# Minimum direct gap and ionisation energy of films with (110) faces

The table lists minimum direct gap and ionisation energy for 9 films with (110) faces. All values were calculated with LDA in Quantum ESPRESSO. Geometries come from a prior relaxation with PBE.

\begin{tabular}{lrrrr}
\hline
crystal & crystal structure & film & minimum direct gap (eV) & ionisation energy (eV) \\
\hline
In2SbAs(110) & – & 9 Å, Sb at the surface & 0.438 & 4.68 \\
LaH3(110) & Fm-3m & 9.8 Å & 0.605 & 2.66 \\
HfC(110) & zinc blende & 3.6 Å & 0.655 & 4.10 \\
CdSe(110) & – & 9 Å, Se at the surface & 1.166 & 5.93 \\
PbSe(110) & rock salt & 4.4 Å & 1.633 & 5.06 \\
SiC(110) & zinc blende & 15.5 Å, H-capped & 1.654 & 5.22 \\
CsKI2(110) & – & 11 Å, K at the surface & 3.084 & 5.61 \\
CsI(110) & – & 11 Å, Cs at the surface & 3.270 & 5.37 \\
SiO2(110) & I-4 & 6.3 Å & 3.344 & 8.40 \\
\hline
\end{tabular}

Crystals with a higher ionisation energy mostly have a larger minimum direct gap as well. Compare CdSe(110) with SiC(110). CdSe(110) has the higher ionisation energy, 5.93 eV against 5.22 eV, and still its minimum direct gap of 1.166 eV is smaller than the 1.654 eV of SiC(110). The ionisation energy is highest for SiO2(110) and lowest for LaH3(110), at 8.40 eV and 2.66 eV respectively.